### Calculated minimum optical phonon frequency and effective hole mass for crystals that contain oxygen

Calculations with r2SCAN+D3(BJ)-ATM in the unnamed code give the minimum optical phonon frequency and effective hole mass shown here. The set holds 8 crystals that contain oxygen.

```
crystal    structure  min. optical phonon at Γ (cm⁻¹)  hole mass (mₑ)
La2Si2O7      P2_1/m                            55.30             1.8
TeSeO6           R-3                           234.49             2.2
AsPO4           Cmcm                          -299.63             0.6
CaInAsO       P6_3mc                            51.30             0.3
SiGeSn2O8      I-4m2                           116.12             2.7
AlCdNO        Pmc2_1                            70.53             1.1
Zn2SiSnO6         R3                           113.12             2.4
YTaSi2O8       I-4m2                           118.91             2.5
```

Compare the two ends. SiGeSn2O8 shows the largest effective hole mass, 2.7 mₑ. CaInAsO shows the smallest effective hole mass, 0.3 mₑ. Look at minimum optical phonon frequency and effective hole mass side by side. A higher minimum optical phonon frequency usually comes with a larger effective hole mass.

Not every crystal fits. TeSeO6 has a higher minimum optical phonon frequency than SiGeSn2O8 (234.49 cm⁻¹ against 116.12 cm⁻¹), but a smaller effective hole mass (2.2 mₑ against 2.7 mₑ). A mean effective hole mass of 2.4 mₑ holds for the 4 crystals that contain silicon. The remaining crystals average 1.1 mₑ.

Look at the signs in this table. A negative frequency here stands for an imaginary one. Imaginary frequencies mean the structure is not stable in this form.